For 11 crystals of three elements, the band gap, formation energy and elastic constant C44 were calculated with r2SCAN, using GPAW. The results are gathered in the table below.

| crystal | structure | band gap (eV) | formation energy (eV/atom) | C44 (GPa) |
|---|---|---|---|---|
| Cs2BrCl | Heusler | 5.56 | -2.185 | 8 |
| AlInAs2 | P3m1 | 1.09 | -0.485 | 29 |
| Zn3HgSe4 | P-4m2 | 1.00 | -0.697 | 33 |
| InAgS2 | I-42d | 0.80 | -0.592 | 19 |
| Zn3HgSe4 | P3m1 | 0.72 | -0.681 | 20 |
| Ga2SbP | P-4m2 | 0.55 | -0.303 | 53 |
| LiCo2Si | Heusler | 0.00 | -0.283 | 145 |
| BaTiS3 | cubic perovskite | 0.00 | -1.910 | 45 |
| Li2InNi | F-43m | 0.00 | -0.202 | 49 |
| LiGa2Rh | Heusler | 0.00 | -0.589 | 86 |
| GeSnTe2 | P4/mmm | 0.00 | -0.096 | 22 |

The elastic constant C44 ranges from 8 GPa for Cs2BrCl to 145 GPa for LiCo2Si. Crystals with a higher elastic constant C44 tend to have a smaller band gap. An exception is Ga2SbP. Its elastic constant C44 (53 GPa) is higher than that of GeSnTe2 (22 GPa), while its band gap (0.55 eV) is larger than that of GeSnTe2 (0.00 eV). Likewise, AlInAs2 has a higher elastic constant C44 than InAgS2 (29 GPa and 19 GPa), and still its band gap is larger, at 1.09 eV for AlInAs2 and 0.80 eV for InAgS2. The mean elastic constant C44 is 93 GPa for the 3 crystals that contain lithium, and 29 GPa for those that do not.